For 21 crystals that contain arsenic, the density and mean nearest-neighbour distance come from calculations with SevenNet-0 in SevenNet 0.13.0. The table collects them. Unlike the other columns, the mean atomic mass was not calculated. It is taken from the formula.

| crystal | structure | mean atomic mass (u) | density (g/cm³) | mean nearest-neighbour distance (Å) |
|---|---|---|---|---|
| Ta3AsP2 | Imm2 | 113.3 | 11.329 | 2.53 |
| LaCo2As2 | I4/mmm | 81.3 | 7.741 | 2.52 |
| Mn3Ni3AsP2 | P-6 | 53.1 | 7.382 | 2.29 |
| ZrCoAs | P4/nmm | 75.0 | 7.136 | 2.55 |
| MnAs | NiAs type | 64.9 | 6.880 | 2.51 |
| In2AsN | R3m | 79.6 | 5.962 | 2.32 |
| CaCd2As2 | P-3m1 | 82.9 | 5.507 | 2.81 |
| AuAsO3 | C2/c | 64.0 | 5.193 | 1.78 |
| Al2GaAs3 | Immm | 58.1 | 5.116 | 2.63 |
| BAs | zinc blende | 42.9 | 5.099 | 2.09 |
| KAg2AsO4 | I-42m | 49.2 | 5.028 | 2.05 |
| Ga6As5P | Cm | 68.7 | 4.910 | 2.44 |
| AlGa3As3N | Pm | 59.4 | 4.880 | 2.22 |
| CuAg5As2S8 | C2 | 63.1 | 4.664 | 2.34 |
| AlInAs2 | P3m1 | 72.9 | 4.567 | 2.54 |
| Al2B2SbAs3 | Cm | 52.8 | 4.529 | 2.23 |
| Al3In2As5 | R3m | 68.5 | 4.401 | 2.52 |
| AlGa2As2P | Imm2 | 57.9 | 4.242 | 2.44 |
| RbLaAsCl | R3m | 83.7 | 4.051 | 3.12 |
| Ca3AsPO8 | R3m | 27.2 | 3.620 | 1.79 |
| Al3As2P | P3m1 | 43.6 | 3.211 | 2.43 |

Of all crystals in the table, RbLaAsCl has the largest mean nearest-neighbour distance and AuAsO3 the smallest. As a tendency, the mean nearest-neighbour distance is larger in crystals whose mean atomic mass is higher. Compare In2AsN with Al2GaAs3. The mean atomic mass is 79.6 u for In2AsN and 58.1 u for Al2GaAs3. The mean nearest-neighbour distance is 2.32 Å for In2AsN and 2.63 Å for Al2GaAs3, so it is smaller for the crystal with the higher mean atomic mass. Likewise, AuAsO3 and Al3As2P run against the tendency. For AuAsO3, the mean atomic mass is 64.0 u and the mean nearest-neighbour distance is 1.78 Å. For Al3As2P, the values are 43.6 u and 2.43 Å. So AuAsO3 has the higher mean atomic mass but the smaller mean nearest-neighbour distance. With almost equal mean atomic masses (64.9 u and 64.0 u), MnAs and AuAsO3 still differ clearly in mean nearest-neighbour distance: 2.51 Å against 1.78 Å.